**Table of maximum shift of a host atom and outward shift of the neighbours for oxygen vacancies in crystals that contain oxygen**

This table holds calculated maximum shift of a host atom and outward shift of the neighbours for 8 oxygen vacancies in crystals that contain oxygen. The calculations used MACE-MPA-0 and were run in MACE.

```
crystal	crystal structure	defect	max. shift of a host atom (Å)	mean outward shift of neighbours (Å)
HfO2	P2_1/c	O vacancy (4-fold site), cell of 23 atoms	0.1	0.05
SiGe2SnO8	Immm	O vacancy (next to 2 Ge and 1 Sn), cell of 35 atoms	0.8	-0.20
TaCrO4	Cmmm	O vacancy (next to 2 Cr and 1 Ta), cell of 23 atoms	0.4	0.13
Ba2SrTi3O9	Amm2	O vacancy (site 5 of 5), cell of 29 atoms	0.2	0.09
NbO	Pm-3m	O vacancy, cell of 23 atoms	0.0	-0.04
Cd6SnO8	Fm-3m	O vacancy (6-fold site), cell of 29 atoms	0.0	-0.02
Si3GeO8	P2/m	O vacancy (site 4 of 4), cell of 47 atoms	0.2	0.18
MgO	wurtzite	O vacancy, cell of 35 atoms	0.0	-0.04
```

Knowing the outward shift of the neighbours of a crystal in this set says little about its maximum shift of a host atom.